## Crystals that contain aluminium: elastic constant C44, Poisson's ratio, mean nearest-neighbour distance and elastic constant C11

SevenNet-l3i5 calculations performed in SevenNet provide the elastic constant C44, Poisson's ratio, mean nearest-neighbour distance and elastic constant C11 of the 17 crystals that contain aluminium collected here.

```
crystal,C44 (GPa),Poisson's ratio,mean nearest-neighbour distance (Å),C11 (GPa)
CsAlSiO4 (P6_3),43,0.232,1.873,110.6
Sc3Al4GaO12 (R3),95,0.283,1.923,361.7
TiAlBi2O6 (R3),43,0.322,2.020,180.8
AlGaIn2O4 (P-3m1),25,0.276,2.070,217.9
Hf2NbAlN4 (I-4m2),50,0.355,2.143,462.5
La3AlO6 (R32),43,0.332,2.148,192.4
NbAlWC (P-6m2),71,0.326,2.323,242.3
Al3GaS6 (R-3),21,0.291,2.394,146.2
Al3NiCu (P3m1),41,0.333,2.442,191.5
Al6As5P (P3m1),28,0.294,2.451,119.0
AlNiRu2 (Heusler),100,0.390,2.564,269.7
TiAl2Ni (P3m1),45,0.407,2.570,116.1
SrZnAlSi2 (P3m1),14,0.332,2.653,95.7
AlSb (zinc blende),20,0.342,2.701,61.8
Al2GaInSb4 (R3m),14,0.318,2.710,62.3
VAl2Ge (P4/mmm),29,0.410,2.754,144.0
Ti2Al3 (R-3m),17,0.426,2.790,83.4
```

No crystal in the table exceeds the mean nearest-neighbour distance of Ti2Al3 (2.790 Å), and none falls below that of CsAlSiO4 (1.873 Å). A higher Poisson's ratio is, for most entries, accompanied by a larger mean nearest-neighbour distance. The trend does not hold for Hf2NbAlN4 and Al2GaInSb4. Although the Poisson's ratio of Hf2NbAlN4, 0.355, is higher than that of Al2GaInSb4, 0.318, the mean nearest-neighbour distance of Hf2NbAlN4 (2.143 Å) is smaller than that of Al2GaInSb4 (2.710 Å). TiAlBi2O6 and Al2GaInSb4 have nearly the same Poisson's ratio (0.322 and 0.318) but clearly different mean nearest-neighbour distances (2.020 Å and 2.710 Å).